# A computational survey of effective hole mass and effective electron mass in crystals that contain sulfur

Using FLEUR MaX-R8.1 at the LDA (VWN) level, I obtained the effective hole mass and effective electron mass for 11 crystals that contain sulfur, as tabulated below. The geometries come from an earlier relaxation with PBE+D3(BJ), not from the method used for the properties. The mean atomic mass in the table is not a result of the calculations but follows directly from each formula.

| crystal | hole mass (mₑ) | electron mass (mₑ) | mean atomic mass (u) |
|---|---|---|---|
| In2SeS (P-6m2) | 0.113 | 0.1 | 85 |
| InS (P6_3/mmc) | 0.189 | 0.1 | 73 |
| Ga4TeSe2S (P3m1) | 0.248 | 0.1 | 75 |
| GaInS2 (R3m) | 0.250 | 0.1 | 62 |
| ZrSnSe2S2 (P3m1) | 0.294 | 0.4 | 72 |
| Sn3SeS5 (P3m1) | 0.540 | 0.3 | 66 |
| MoS2 (P6_3/mmc) | 0.699 | 0.6 | 53 |
| MoSeS (P6_3mc) | 0.790 | 0.5 | 69 |
| HgS (P3_221) | 0.853 | 0.8 | 116 |
| PtSnS4 (P3m1) | 1.069 | 0.5 | 74 |
| PtSn2S6 (P-3m1) | 1.766 | 0.4 | 69 |

Crystals with a larger effective electron mass tend to have a larger effective hole mass as well. Compare MoS2 and PtSn2S6. The effective electron mass of MoS2 is larger (0.6 mₑ against 0.4 mₑ), but its effective hole mass is smaller (0.699 mₑ against 1.766 mₑ), contrary to the tendency. The effective hole mass ranges from 0.113 mₑ for In2SeS to 1.766 mₑ for PtSn2S6. The mean effective hole mass is 0.184 mₑ for the 3 crystals that contain indium and 0.782 mₑ for those that do not.